This table contains density, volume per atom and band gap of 15 crystals that contain cadmium. The values come from MS1 calculations run in VASP 6.6.1. Mean atomic mass is given for reference and is fixed by the formula of each crystal.

| crystal | structure | mean atomic mass (u) | density (g/cm³) | volume per atom (Å³) | band gap (eV) |
|---|---|---|---|---|---|
| CdCu2SiTe4 | I-42m | 97.25 | 5.85 | 27.60 | 0.697 |
| BeCdTeSe | P3m1 | 82.00 | 5.32 | 25.62 | 1.670 |
| ZnCd3S4 | I-42m | 66.36 | 4.56 | 24.17 | 1.718 |
| Li2CdSiTe4 | I-42m | 83.10 | 4.51 | 30.57 | 1.717 |
| CdSiP2 | I-42d | 50.61 | 3.94 | 21.33 | 1.813 |
| TiCdN2 | I-42d | 47.07 | 5.56 | 14.06 | 2.108 |
| CdSnP2 | I-42d | 73.27 | 4.72 | 25.80 | 0.723 |
| BeCd3S4 | I-42m | 59.31 | 4.42 | 22.29 | 2.177 |
| CdPd | CsCl type | 109.41 | 10.76 | 16.89 | 0.000 |
| Cd2SiGeP4 | I-4 | 56.18 | 4.25 | 21.96 | 1.801 |
| CdSiAs2 | I-42d | 72.58 | 5.01 | 24.07 | 1.086 |
| MgCdS2 | P3m1 | 50.21 | 3.43 | 24.28 | 2.520 |
| Zn2Be3CdTe3Se3 | P31m | 74.16 | 5.21 | 23.61 | 1.786 |
| Cd2SnPbP4 | I-4 | 84.33 | 5.28 | 26.53 | 0.190 |
| CdAu2SiTe4 | I-42m | 130.60 | 7.17 | 30.24 | 0.000 |

Crystals with a higher mean atomic mass tend to have a smaller band gap. Compared with CdSnP2, Li2CdSiTe4 has a higher mean atomic mass (83.10 u against 73.27 u) but a larger band gap (1.717 eV against 0.723 eV), contrary to the tendency. A second exception is BeCd3S4 against CdSiP2: the mean atomic mass of BeCd3S4 is higher (59.31 u against 50.61 u), yet its band gap is larger (2.177 eV against 1.813 eV). The mean band gap is 2.138 eV among the 3 crystals that contain sulfur and 1.133 eV among the rest. The mean atomic mass of CdSnP2 (73.27 u) is close to that of Zn2Be3CdTe3Se3 (74.16 u), while their band gaps are 0.723 eV and 1.786 eV.